The table below gives the electron affinity, band gap and ionisation energy for 10 films that contain aluminium. All values were obtained from HSE06 calculations carried out in VASP. Prior to these calculations, the crystal structures were relaxed with LDA.

| crystal | crystal structure | film | electron affinity (eV) | band gap (eV) | ionisation energy (eV) |
|---|---|---|---|---|---|
| AlP(110) | zinc blende | 9.6 Å | 4.54 | 1.674 | 6.210 |
| Al3GaAsP3(11-20) | R3m | 7.8 Å | 4.05 | 1.965 | 6.018 |
| AlAs(10-10) | wurtzite | 6.9 Å | 3.58 | 2.251 | 5.833 |
| Al2PN(11-20) | P3m1 | 6.9 Å | 3.26 | 2.475 | 5.739 |
| InAlN2(110) | I-42d | 4.9 Å | 3.85 | 1.874 | 5.727 |
| Al3BAs4(11-20) | R3m | 7.7 Å | 4.04 | 1.539 | 5.584 |
| GaAlAs2(11-20) | R3m | 8.0 Å | 3.90 | 1.682 | 5.577 |
| Al5InSb6(10-10) | P31m | 6.5 Å | 4.37 | 1.114 | 5.481 |
| AlBAs2(11-20) | R3m | 16.4 Å | 4.19 | 0.802 | 4.989 |
| ScAlN2(11-20) | P-6m2 | 5.2 Å | 2.18 | 2.005 | 4.184 |

The band gap ranges from 0.802 eV for AlBAs2(11-20) to 2.475 eV for Al2PN(11-20). For the majority of entries, a crystal whose band gap is larger than that of another has a smaller electron affinity. Comparing AlP(110) and AlBAs2(11-20) shows a deviation from this behaviour, since AlP(110) combines a larger band gap (1.674 eV against 0.802 eV) with an electron affinity that is larger (4.54 eV against 4.19 eV). A similar inversion also appears for Al3GaAsP3(11-20) relative to GaAlAs2(11-20): its band gap is larger (1.965 eV against 1.682 eV), while its electron affinity of 4.05 eV is larger than the value of 3.90 eV obtained for GaAlAs2(11-20). Separating the 3 crystals that contain nitrogen from the rest gives mean values of the band gap of 2.118 eV and 1.575 eV, respectively.